Here we list net spin moments per atom for 10 crystals that contain nickel. The calculations used r2SCAN and were run in VASP 6.6.1. Structure relaxation was done with PBE+U prior to the calculations listed here. Mean atomic mass comes from the chemical formula, not from the calculations.

```
crystal              mean atomic mass (u)  net moment per atom (μB)
SrNi3Pb4O12 (R3)                    64.22                      0.30
BaHf2Ni2O8 (R-3)                    56.90                      0.00
VNiBi2O8 (Imm2)                     54.63                      0.00
Ba5V3Ni2O14 (P-3m1)                 49.20                      0.21
Ba4Ni3F14 (P-62m)                   47.21                      0.10
LiNiPtO4 (Pmc2_1)                   46.39                      0.26
Ni4SnO8 (R-3m)                      37.04                      0.31
CsKNi2F8 (P4/nmm)                   36.78                      0.00
AlNi2O4 (spinel)                    29.77                      0.43
Li2CoNiF6 (R-3)                     24.55                      0.10
```

The net spin moment per atom does not follow the mean atomic mass in any clear way in these data. Of the crystals listed, 7 contain oxygen. On average their net spin moment per atom is 0.22 μB. The other crystals average 0.07 μB.